Debye temperature and c-axis product of resistivity and mean free path of crystals of space group P4/mmm

Here you find 8 crystals of space group P4/mmm, each with its Debye temperature and c-axis product of resistivity and mean free path. These numbers come from PBEsol calculations run in VASP.

```
crystal	elastic Debye temperature (K)	c-axis product of resistivity and mean free path (×10⁻¹⁶ Ω m²)
ZrVC2	796.1	7.861
ZrVB2	643.3	9.102
NiRuSi2	479.6	20.662
AlRh2Ir	442.7	8.597
AlCuRh2	433.3	7.020
Ti2AlW	415.9	16.214
TaCo2Ag	408.2	52.755
AgIr2W	327.3	8.516
```

Knowing the Debye temperature of a crystal here does not tell you much about its c-axis product of resistivity and mean free path. Looking at the Debye temperature column, the values range from 327.3 K for AgIr2W up to 796.1 K for ZrVC2. The Debye temperature is almost equal for Ti2AlW (415.9 K) and TaCo2Ag (408.2 K). Their c-axis product of resistivity and mean free path differs clearly, with 16.214 ×10⁻¹⁶ Ω m² against 52.755 ×10⁻¹⁶ Ω m².